# Calculated band gap and effective hole mass for crystals that contain selenium

Listed below are the band gap and effective hole mass of 10 crystals that contain selenium. The values were calculated with GPAW 26.7.0 at the RPBE level. The crystal structures were not relaxed in these calculations but taken from a prior relaxation with PBEsol.

```json
[
  {"crystal": "LiIn3As2Se2", "structure": "P-4m2", "band gap (eV)": 0.537, "hole mass (mₑ)": 0.2},
  {"crystal": "Ge2Pb4TeSe4S", "structure": "Amm2", "band gap (eV)": 0.602, "hole mass (mₑ)": 0.2},
  {"crystal": "Mg2Pb4TeSe4S", "structure": "Amm2", "band gap (eV)": 0.692, "hole mass (mₑ)": 0.2},
  {"crystal": "MgZnSe2", "structure": "R3m", "band gap (eV)": 1.849, "hole mass (mₑ)": 0.3},
  {"crystal": "GeSeS", "structure": "C2", "band gap (eV)": 1.836, "hole mass (mₑ)": 0.6},
  {"crystal": "Li2Se", "structure": "antifluorite", "band gap (eV)": 3.092, "hole mass (mₑ)": 0.6},
  {"crystal": "Ga2Se3", "structure": "P6_122", "band gap (eV)": 1.332, "hole mass (mₑ)": 0.6},
  {"crystal": "FeSeS", "structure": "P2/m", "band gap (eV)": 0.502, "hole mass (mₑ)": 0.7},
  {"crystal": "Cs2Pt3Se2S2", "structure": "Fmm2", "band gap (eV)": 1.473, "hole mass (mₑ)": 1.1},
  {"crystal": "Rb2Se3", "structure": "Cmc2_1", "band gap (eV)": 0.750, "hole mass (mₑ)": 1.5}
]
```

The effective hole masses are not ordered in any evident manner by the band gaps.